Mean nearest-neighbour distance and elastic constant C11 in crystals that contain cadmium

Calculations with Stillinger-Weber in LAMMPS 22 Jul 2025 give the mean nearest-neighbour distance and elastic constant C11 of the 13 crystals that contain cadmium shown in the table.

| crystal | structure | mean nearest-neighbour distance (Å) | C11 (GPa) |
|---|---|---|---|
| Zn3CdTe4 | P-43m | 2.67 | 76.50 |
| Zn5Cd2Se7 | R3m | 2.47 | 113.45 |
| ZnCd5Se3S3 | P3m1 | 2.51 | 113.65 |
| Cd2Hg3Se2S3 | R3m | 2.56 | 97.51 |
| Cd3HgSe2S2 | P3m1 | 2.56 | 103.45 |
| Zn3CdSe4 | P-43m | 2.48 | 100.48 |
| CdSe | zinc blende | 2.62 | 87.50 |
| Zn2CdS3 | P6_3mc | 2.36 | 136.05 |
| Cd4Te2SeS | R3m | 2.64 | 81.96 |
| Cd5Se4S | R3m | 2.59 | 101.67 |
| Cd2Hg5Se7 | R3m | 2.63 | 84.22 |
| Zn2Cd2TeSe2S | R3m | 2.51 | 118.23 |
| Zn3CdTe2Se2 | P3m1 | 2.55 | 104.99 |

The highest elastic constant C11, 136.05 GPa, belongs to Zn2CdS3, the lowest, 76.50 GPa, to Zn3CdTe4. In most cases the mean nearest-neighbour distance is smaller where the elastic constant C11 is higher.

The tendency does not hold for Zn3CdTe2Se2 and Zn3CdSe4: the elastic constant C11 of Zn3CdTe2Se2 is higher (104.99 GPa against 100.48 GPa), while its mean nearest-neighbour distance is larger (2.55 Å against 2.48 Å). Averaged over the 7 crystals that contain zinc, the elastic constant C11 is 109.05 GPa, compared with 92.72 GPa for the rest.